## Calculated work function and density of states near the Fermi level for films that contain tantalum

Here we have 8 films that contain tantalum, and for each one the table lists the work function and density of states near the Fermi level, which we calculated with AM05 in SIESTA. We took the structures as relaxed with PBE and then ran the calculations on them.

| crystal | crystal structure | film | work function (eV) | DOS within 0.2 eV of the Fermi level (states/eV per atom) |
|---|---|---|---|---|
| Hf2TaNbC4(010) | C2/m | 4.8 Å | 3.54 | 0.55 |
| TaMo2(110) | Fmmm | 5.3 Å | 3.55 | 1.10 |
| ZrTa2C3(001) | Immm | 9.6 Å | 4.09 | 0.34 |
| TiTa2W2Mo(010) | – | 14 Å, Ti at the surface | 4.23 | 1.11 |
| Ta2RuW2Mo(010) | – | 14 Å, Ru at the surface | 4.25 | 0.65 |
| TaWMo(010) | – | 14 Å, Mo at the surface | 4.35 | 0.64 |
| Ta2ReW2Mo(010) | – | 14 Å, Re at the surface | 4.46 | 0.57 |
| TiTaSi4(010) | Amm2 | 3.6 Å | 4.49 | 0.98 |

If you try to match work function against density of states near the Fermi level, nothing systematic comes out here. For density of states near the Fermi level, the two ends are TiTa2W2Mo(010) at 1.11 states/eV per atom and ZrTa2C3(001) at 0.34 states/eV per atom.